Calculated elastic constant C12, Poisson's ratio and maximum zone-centre phonon frequency without LO shift for crystals that contain carbon

The table lists 15 crystals that contain carbon with their elastic constant C12, Poisson's ratio and maximum zone-centre phonon frequency without LO shift. I calculated all values with MACE-MPA-0 in MACE 0.3.16.

| crystal | C12 (GPa) | Poisson's ratio | max. phonon at Γ, no LO shift (cm⁻¹) |
|---|---|---|---|
| CuTeCN (R3m) | 26 | 0.36 | 2221 |
| BaCaC2O6 (R-3m) | 50 | 0.34 | 1425 |
| SiC (wurtzite) | 133 | 0.20 | 835 |
| Si5GeC4 (I-4m2) | 46 | 0.28 | 806 |
| MgSiSeC (R3m) | 36 | 0.37 | 764 |
| NbSi3C4 (P-4m2) | 50 | 0.32 | 733 |
| TaNbVC3 (I4mm) | 254 | 0.25 | 706 |
| TiVCN (P4mm) | 227 | 0.24 | 618 |
| HfNbCN (P3m1) | 181 | 0.26 | 615 |
| Hf6AlSiC4 (P-6m2) | 105 | 0.23 | 589 |
| Hf2CrCN2 (I4/mmm) | 165 | 0.28 | 556 |
| Ti4In2CO (P-3m1) | 90 | 0.30 | 520 |
| ZrMoCN (P3m1) | 139 | 0.31 | 478 |
| ZrTaSiC (P4/mmm) | 186 | 0.26 | 407 |
| Sb2CS (P6_3/mmc) | 65 | 0.32 | 185 |

The highest elastic constant C12 in the table belongs to TaNbVC3, at 254 GPa, and the lowest to CuTeCN, at 26 GPa. Crystals with a higher elastic constant C12 mostly have a lower Poisson's ratio, though not in every case. I note an exception in ZrTaSiC and SiC. The elastic constant C12 is 186 GPa for ZrTaSiC and 133 GPa for SiC, and the Poisson's ratio is 0.26 and 0.20, so the Poisson's ratio of ZrTaSiC is higher.